Here are 8 films that contain gold. The density of states near the Fermi level and work function in each row come from r2SCAN+rVV10 calculations run in VASP 6.6.1. All structures were first relaxed with r2SCAN. The calculations here then started from them.

| crystal | crystal structure | film | DOS within 0.2 eV of the Fermi level (states/eV per atom) | work function (eV) |
|---|---|---|---|---|
| AuO(001) | C2/c | 10.2 Å | 0.70 | 5.962 |
| AgAu2(0001) | CdI2 type | 21.1 Å | 0.27 | 5.067 |
| TlAuSe2(100) | I-4m2 | 5.5 Å | 0.71 | 5.058 |
| TiAu4(110) | I4/m | 13.7 Å | 0.50 | 5.042 |
| AgAu(11-20) | WC type | 8.6 Å | 0.33 | 4.605 |
| ScAuSi(11-20) | P-6m2 | 6.3 Å | 0.46 | 4.467 |
| ScInAu2(110) | Heusler | 9.5 Å | 0.55 | 4.311 |
| Ga2Au(111) | antifluorite | 7.0 Å | 0.39 | 4.310 |

The density of states near the Fermi level ranges from 0.27 states/eV per atom for AgAu2(0001) up to 0.71 states/eV per atom for TlAuSe2(100). Sorting by work function does not bring the density of states near the Fermi level into any clear order. The work function of AgAu2(0001) is 5.067 eV, that of TiAu4(110) 5.042 eV, close to each other. Yet the density of states near the Fermi level is 0.27 states/eV per atom for AgAu2(0001) and 0.50 states/eV per atom for TiAu4(110).